The table lists the bulk moduli of 8 crystals of space group Pm-3m, calculated with PBEsol in the unnamed code. The mean atomic mass column derives from the formula of each crystal, not from the calculations.

| crystal | bulk modulus (GPa) | mean atomic mass (u) |
|---|---|---|
| Sc3Al | 68 | 40.5 |
| CuAl | 130 | 45.3 |
| ErPt3 | 197 | 188.1 |
| GdPd3 | 145 | 119.1 |
| YAl3 | 82 | 42.5 |
| BeRh | 229 | 56.0 |
| ZrIr3 | 298 | 167.0 |
| Co3Al | 207 | 50.9 |

Sc3Al marks the lower end of the bulk modulus values with 68 GPa, and ZrIr3 the upper end with 298 GPa. A higher bulk modulus tends to go with a higher mean atomic mass in this table. BeRh departs from this tendency: its bulk modulus is higher than that of ErPt3 (229 GPa against 197 GPa), yet its mean atomic mass is lower (56.0 u against 188.1 u). Averaged over the 4 crystals that contain aluminium, the bulk modulus is 122 GPa, compared with 217 GPa for the rest.